### Calculated maximum gap near the Fermi level and change in volume per atom for point defects in crystals that contain sulfur

The table below lists maximum gap near the Fermi level and change in volume per atom for 10 point defects in crystals that contain sulfur. All values were calculated with rVV10 in the unnamed code.

```
crystal     crystal structure                      defect  max. gap near the Fermi level (eV)  change in volume (%)
WMoS4                   P-3m1  Nb-doped, cell of 36 atoms                                 0.3                   0.4
GaS                  P6_3/mmc                    6.25% Pb                                 0.4                   3.1
GaInSeS                 P-6m2  Cl-doped, cell of 32 atoms                                 0.4                   0.1
Mo4Te3Se4S                 Pm  Sb-doped, cell of 24 atoms                                 0.4                  −0.6
Bi2S2O                   Cmme   P-doped, cell of 30 atoms                                 0.5                  −0.2
MoS2                 P6_3/mmc   V-doped, cell of 24 atoms                                 0.5                  −0.9
WMoSe3S                Pmn2_1   V-doped, cell of 24 atoms                                 0.6                  −0.7
BiS2                     C2/m  Pb-doped, cell of 36 atoms                                 0.9                  −0.1
SnS2                CdI2 type  Ir-doped, cell of 27 atoms                                 0.9                  −3.2
HfS2                CdI2 type  Pt-doped, cell of 27 atoms                                 1.0                  −1.4
```

- Maximum gap near the Fermi level and change in volume per atom mostly move in opposite directions. Where the maximum gap near the Fermi level is larger, the change in volume per atom is usually smaller.
- Pb-doped BiS2 and V-doped MoS2 go against this. Pb-doped BiS2 has the larger maximum gap near the Fermi level, 0.9 eV against 0.5 eV. Yet its change in volume per atom is larger, −0.1 % against −0.9 %.
- The largest change in volume per atom belongs to GaS with 6.25% Pb, with 3.1 %. The smallest belongs to Ir-doped SnS2, with −3.2 %.